## Results for crystals of 5 elements: net spin moment per atom and density of states near the Fermi level

Below are 10 crystals of 5 elements with their net spin moment per atom and density of states near the Fermi level, as calculated in VASP with PBE.

| crystal | structure | net moment per atom (μB) | DOS within 0.2 eV of the Fermi level (states/eV per atom) |
|---|---|---|---|
| NaLaTaFeO6 | F-43m | 0.10 | 0.41 |
| Sr2Fe2S2OF2 | I4/mmm | 0.87 | 0.40 |
| SrZrTiFeO6 | F-43m | 0.40 | 0.40 |
| SrCaDySbO6 | F-43m | 0.50 | 0.66 |
| BaYFeCuO5 | P4mm | 0.50 | 0.21 |
| BaZrRuPbO6 | P4mm | 0.22 | 0.32 |
| LaTiRuSnO6 | F-43m | 0.10 | 0.32 |
| SrCaHfRuO6 | F-43m | 0.20 | 0.26 |
| BaSrDySbO6 | F-43m | 0.50 | 0.66 |
| KLaTaFeO6 | F-43m | 0.10 | 0.43 |

If we split the table, the 3 crystals that contain lanthanum average 0.10 μB in net spin moment per atom, and the remaining ones 0.46 μB. Sorting by net spin moment per atom does not bring the density of states near the Fermi level into any recognisable order.